We ran PBE0 calculations in VASP on 9 crystals that contain scandium, and the table shows the resulting band gaps. Structure relaxation was done separately with PBEsol before the calculations shown here. The mean atomic mass is not a result of the calculations but follows directly from the chemical formula.

| crystal | band gap (eV) | mean atomic mass (u) |
|---|---|---|
| Sc3AlO6 (R3) | 7.055 | 25.8 |
| Sc2AlN3 (I4/mmm) | 2.024 | 26.5 |
| ScNbSi2O8 (I-4m2) | 5.356 | 26.8 |
| Sc2SiGeO7 (C2/m) | 7.268 | 27.5 |
| ScAl3Ga2N6 (Cm) | 5.114 | 29.1 |
| Sc4AlGaN6 (Cm) | 2.735 | 30.0 |
| Sc2AlGaN4 (Pmmm) | 2.449 | 30.3 |
| Sc4ZnCdO8 (F-43m) | 5.534 | 34.7 |
| ScIn3O6 (R3) | 4.431 | 48.5 |

Looking at the band gap, the values span from 2.024 eV for Sc2AlN3 to 7.268 eV for Sc2SiGeO7. In this table the mean atomic mass and the band gap show no clear relation to each other.